We look at 10 point defects in crystals that contain tin in this table. The columns hold the outward shift of the neighbours and maximum shift of a host atom. Every value was calculated with UPET using PET-OMat-S+D3(BJ).

| crystal | crystal structure | defect | mean outward shift of neighbours (Å) | max. shift of a host atom (Å) |
|---|---|---|---|---|
| Si3Ge2SnN8 | Pm | N vacancy (site 5 of 8), cell of 27 atoms | -0.1 | 0.075 |
| Ba2ZrSnO6 | P4/mmm | O vacancy (next to 2 Zr), cell of 29 atoms | 0.1 | 0.096 |
| SiGe3Sn2N8 | R3m | Sn vacancy (6-fold site), cell of 27 atoms | 0.0 | 0.117 |
| ZrHfSn4Se4S8 | Cm | Se vacancy (site 2 of 4), cell of 35 atoms | 0.1 | 0.120 |
| Zn2GeSnO6 | R3 | Ge-on-Sn antisite, cell of 40 atoms | -0.1 | 0.192 |
| PtSn2S6 | P-3m1 | S-on-Sn antisite, cell of 36 atoms | -0.1 | 0.217 |
| SiSnC2 | P3m1 | Sn-on-Si antisite (site 3 of 3), cell of 36 atoms | 0.2 | 0.217 |
| Si5SnC6 | Cm | Si-on-C antisite (site 1 of 6), cell of 24 atoms | 0.2 | 0.298 |
| Si2GeSn3N8 | Pm | Si-on-Sn antisite (site 1 of 3), cell of 28 atoms | -0.3 | 0.357 |
| PtSnSeS3 | P3m1 | Sn vacancy, cell of 23 atoms | 0.1 | 1.777 |

Look at the outward shift of the neighbours and maximum shift of a host atom columns side by side. No clear trend appears in this set. In this table, 3 crystals contain sulfur. Their mean maximum shift of a host atom is 0.705 Å. The remaining crystals average 0.193 Å.